# Films that contain phosphorus and their calculated mean nearest-neighbour distance and surface energy

The table lists the mean nearest-neighbour distance and surface energy of 8 films that contain phosphorus, calculated with PET-OMat-S+D3(BJ) in UPET 0.3.1.

| crystal | crystal structure | film | mean nearest-neighbour distance (Å) | surface energy (J/m²) |
|---|---|---|---|---|
| In3As2P(11-20) | P3m1 | 6.5 Å | 2.5997 | 0.72 |
| In5SbP4(11-20) | R3m | 8.5 Å | 2.5742 | 0.67 |
| In2AsP(110) | I-42d | 4.3 Å | 2.5452 | 0.62 |
| LuPO4(110) | I4_1/amd | 4.8 Å | 1.6631 | 1.18 |
| Al2AsP(11-20) | R3m | 5.9 Å | 2.3650 | 1.07 |
| Ga2AsP(11-20) | R3m | 4.0 Å | 2.3459 | 0.74 |
| YP5(001) | P2_1/m | 15.5 Å | 2.2808 | 1.61 |
| Hg2P3Cl(001) | C2/c | 3.7 Å | 2.3673 | 0.50 |

YP5(001) has the highest surface energy in the table (1.61 J/m²), and Hg2P3Cl(001) the lowest surface energy (0.50 J/m²). Crystals with a larger mean nearest-neighbour distance tend to have a lower surface energy. Comparing In3As2P(11-20) with Hg2P3Cl(001) gives a counterexample. The mean nearest-neighbour distance of In3As2P(11-20) (2.5997 Å) exceeds that of Hg2P3Cl(001) (2.3673 Å), while the surface energy of In3As2P(11-20) (0.72 J/m²) is higher than that of Hg2P3Cl(001) (0.50 J/m²). Al2AsP(11-20) and Hg2P3Cl(001) have nearly the same mean nearest-neighbour distance (2.3650 Å and 2.3673 Å), but their surface energy differs clearly: 1.07 J/m² against 0.50 J/m².